# Calculated density of states near the Fermi level, maximum shift of a host atom and outward shift of the neighbours for nitrogen vacancies

Entries: 6 nitrogen vacancies. For each, density of states near the Fermi level, maximum shift of a host atom and outward shift of the neighbours as calculated with r2SCAN (unnamed code).

```
crystal	crystal structure	defect	DOS within 0.4 eV of the Fermi level (states/eV per atom)	max. shift of a host atom (Å)	mean outward shift of neighbours (Å)
VMoN2	P6_3/mmc	N vacancy, cell of 31 atoms	0.5	0.07	0.03
ZrTi4N5	R-3m	N vacancy (site 2 of 3), cell of 39 atoms	0.4	0.07	0.07
ZrHfTi2N4	C2/m	N vacancy (next to 2 Hf, 3 Ti and 1 Zr), cell of 31 atoms	0.4	0.11	0.06
Hf3InN4	Pm-3m	N vacancy (next to 6 Hf), cell of 31 atoms	0.2	0.04	-0.04
Zr4C3N	Pm-3m	N vacancy, cell of 31 atoms	0.2	0.09	0.09
TaN	WC type	N vacancy, −2.4% biaxial strain in the (0001) plane, cell of 35 atoms	0.1	0.04	0.01
```

The 3 crystals that contain zirconium average 0.09 Å in maximum shift of a host atom. The others average 0.05 Å. Where the maximum shift of a host atom is larger, the outward shift of the neighbours is mostly larger too. Exception: the N vacancy in ZrHfTi2N4 has the larger maximum shift of a host atom (0.11 Å vs 0.07 Å for the N vacancy in ZrTi4N5), but its outward shift of the neighbours is smaller (0.06 Å vs 0.07 Å).